Comparing density and formation energy across crystals of space group P3m1

The table gives calculated density and formation energy for 11 crystals of space group P3m1. The calculations were done in Quantum ESPRESSO 7.5 at the PBEsol level.

```
crystal   density (g/cm³)  formation energy (eV/atom)
Ge5Pb3              7.255                       0.253
CdSiN2              5.808                      -0.219
AlWN2               8.993                      -0.716
AlCuO2              4.657                      -1.647
MgZnNF              3.762                      -1.058
Al3P2N              2.582                      -0.588
GaIn2P3             4.592                      -0.239
SiGe                3.924                       0.019
AlSb2P2N            4.587                       0.213
CrMoCN              8.001                      -0.369
NbSiGeC             5.294                       0.151
```

- The formation energy ranges from -1.647 eV/atom for AlCuO2 up to 0.253 eV/atom for Ge5Pb3.
- Knowing the formation energy of a crystal in this table does not tell us much about its density.
- We split the table into the 3 crystals that contain germanium and the others. The mean formation energy is 0.141 eV/atom for the first group and -0.578 eV/atom for the second.